## Calculated density and mean nearest-neighbour distance of crystals of space group P-62m

The table below lists the density and mean nearest-neighbour distance of 7 crystals of space group P-62m, calculated with optB88-vdW in CP2K 2026.2. The mean atomic mass follows from the formula, so it is not a calculated result.

```
crystal       density (g/cm³)  mean atomic mass (u)  mean nearest-neighbour distance (Å)
Al2GaB3As3N3            3.579                 35.24                                1.887
AlGa2B3As3N3            3.901                 38.80                                1.891
V6As5P                  6.426                 59.27                                2.456
NiPdAs                  9.193                 80.01                                2.467
LiYSi                   3.427                 41.31                                2.791
KSe                     2.846                 59.03                                2.897
KTe                     3.219                 83.35                                3.220
```

Where the mean atomic mass is higher, the mean nearest-neighbour distance is mostly larger as well. Not every pair follows the pattern. For V6As5P and LiYSi, the mean atomic masses are 59.27 u and 41.31 u, so V6As5P has the higher mean atomic mass, yet the mean nearest-neighbour distances are 2.456 Å and 2.791 Å, and the mean nearest-neighbour distance of V6As5P is the smaller one. A further case of this kind is NiPdAs compared with KSe. Although NiPdAs has the higher mean atomic mass of the two, at 80.01 u against 59.03 u, its mean nearest-neighbour distance is smaller, at 2.467 Å against 2.897 Å. Of all entries, Al2GaB3As3N3 has the smallest mean nearest-neighbour distance at 1.887 Å, and KTe the largest at 3.220 Å.